Here are calculated values for 14 crystals that contain iron, covering net spin moments per atom, obtained with PBE using CP2K 2026.2. These calculations start from structures that had already been relaxed with PBEsol. The mean atomic mass does not depend on the calculations at all, as it is fixed by the formula.

| crystal | mean atomic mass (u) | net moment per atom (μB) |
|---|---|---|
| Fe12SnPbBi2 (P-6m2) | 88 | 1.864 |
| GaFe3 (Fm-3m) | 59 | 1.609 |
| Fe3Co6Si2Ge (P-3m1) | 54 | 1.376 |
| MnFe2Co2Ni7 (Amm2) | 58 | 1.351 |
| ZnFe2Co4Si (R-3m) | 55 | 1.254 |
| Fe2P (P-62m) | 48 | 0.991 |
| In2Fe9GeC3 (P-3m1) | 56 | 0.799 |
| FeNi2C (Cc) | 46 | 0.590 |
| FeGe (P2_13) | 64 | 0.531 |
| Rb3FeF6 (I4/mmm) | 43 | 0.500 |
| Ba2NbFeO6 (P4/mmm) | 52 | 0.443 |
| FeNiB2 (I-4m2) | 34 | 0.284 |
| Li2Fe2SbP (P4mm) | 46 | 0.115 |
| Fe2SbO5 (I4_1/amd) | 39 | 0.001 |

As a rough rule in this table, the mean atomic mass is higher for crystals whose net spin moment per atom is larger, although not every pair follows it. This does not hold for Fe3Co6Si2Ge and FeGe: the net spin moment per atom of Fe3Co6Si2Ge is larger (1.376 μB compared with 0.531 μB), but its mean atomic mass is lower, 54 u against 64 u. Averaged over the 3 entries that contain cobalt, the net spin moment per atom is 1.327 μB, while the remaining crystals average 0.702 μB.